## Calculated values of formation energy and density for crystals that contain tellurium

Listed below are the formation energy and density of 8 crystals that contain tellurium, each computed at the SevenNet-l3i5+D3(BJ) level with SevenNet 0.13.0.

| crystal | structure | formation energy (eV/atom) | density (g/cm³) |
|---|---|---|---|
| Al4TeSe2S | P3m1 | −0.5906 | 3.4 |
| MoTeSe | P-6m2 | −0.4754 | 7.6 |
| ZnCdTe2 | R3m | −0.3663 | 5.7 |
| Mg3Zn2CdTe6 | Cm | −0.5857 | 4.7 |
| AgBiTeCl2 | Cmcm | −0.5674 | 6.1 |
| Al6TeSe2S3 | Cm | −0.7066 | 3.1 |
| As2Te2O | R3m | −0.0521 | 6.8 |
| Sb2Te2Se | C2/m | −0.1859 | 6.5 |

- The formation energy ranged from −0.7066 eV/atom for Al6TeSe2S3 to −0.0521 eV/atom for As2Te2O.
- When the crystals were compared pairwise, the one with the higher formation energy usually also had the higher density.
- An exception was Sb2Te2Se, whose formation energy of −0.1859 eV/atom exceeded the −0.4754 eV/atom of MoTeSe, while its density of 6.5 g/cm³ was lower than the 7.6 g/cm³ of MoTeSe.